### Crystals of space group I4_1/amd that contain oxygen: maximum atomic spin moments

The table lists the maximum atomic spin moments of 8 crystals of space group I4_1/amd that contain oxygen, calculated with PBEsol in SIESTA 5.4.2. Unlike the other columns, the mean atomic mass is not calculated but taken from the formula of each crystal.

```
crystal  mean atomic mass (u)  max. spin moment of an atom (μB)
LiNiO2                   24.4                              0.70
VO2                      27.6                              1.03
MnO2                     29.0                              2.70
MnCoO2                   36.5                              3.92
MnFeO2                   35.7                              4.18
Fe2PO5                   27.8                              3.74
MnZnO2                   38.1                              4.50
Mn3O4                    32.7                              4.43
```

- Of the crystals in the table, MnZnO2 has the largest maximum atomic spin moment at 4.50 μB, and LiNiO2 has the smallest, at 0.70 μB.
- On the whole, the mean atomic mass and the maximum atomic spin moment rise together: where the mean atomic mass is higher, the maximum atomic spin moment is mostly larger too.
- One counterexample is MnCoO2, whose mean atomic mass of 36.5 u is higher than that of Mn3O4 (32.7 u), although its maximum atomic spin moment, 3.92 μB, is smaller than the 4.43 μB of Mn3O4.
- A mean maximum atomic spin moment of 3.95 μB is found for the 5 crystals that contain manganese, against 1.82 μB for all other entries.
- A similar mean atomic mass does not guarantee a similar maximum atomic spin moment. VO2 (27.6 u) and Fe2PO5 (27.8 u) are close in mean atomic mass, yet their maximum atomic spin moment is 1.03 μB and 3.74 μB.